## Table of density and volume per atom for crystals of two elements

This table collects calculated values of density and volume per atom for 11 crystals of two elements. The calculations used PBEsol+D3(BJ)+ATM as implemented in GPAW 26.7.0. The column of mean atomic masses is taken from the formulas rather than computed.

| crystal | structure | density (g/cm³) | volume per atom (Å³) | mean atomic mass (u) |
|---|---|---|---|---|
| TaRu | CsCl type | 15.40 | 15.20 | 141.01 |
| PtS | P4_2/mmc | 10.51 | 17.95 | 113.57 |
| WC | WC type | 16.04 | 10.14 | 97.93 |
| KI | rock salt | 3.42 | 40.27 | 83.00 |
| MnRh | CsCl type | 9.92 | 13.21 | 78.92 |
| KBr | rock salt | 2.98 | 33.21 | 59.50 |
| ZrC | NiAs type | 6.89 | 12.44 | 51.62 |
| ZnS | zinc blende | 4.31 | 18.77 | 48.72 |
| CuO | Cccm | 6.23 | 10.60 | 39.77 |
| KCl | rock salt | 2.15 | 28.86 | 37.27 |
| KF | rock salt | 2.74 | 17.58 | 29.05 |

Among these crystals, WC reaches the highest density. The crystal with the lowest density is KCl. Crystals with a higher mean atomic mass tend to have a higher density as well. The tendency does not hold for KI and ZrC. Although the mean atomic mass is higher for KI, at 83.00 u compared with 51.62 u, its density of 3.42 g/cm³ is lower than the 6.89 g/cm³ of ZrC. The lower density of KI compared with ZrC comes from the room its atoms occupy. Its volume per atom is 40.27 Å³, against 12.44 Å³ for ZrC. This outweighs the heavier atoms of KI. Down the group, the density follows no single direction: KF 2.74 g/cm³, KCl 2.15 g/cm³, KBr 2.98 g/cm³, KI 3.42 g/cm³. Averaged over the 4 crystals that contain potassium, the density is 2.82 g/cm³. For the remaining crystals the mean is 9.90 g/cm³.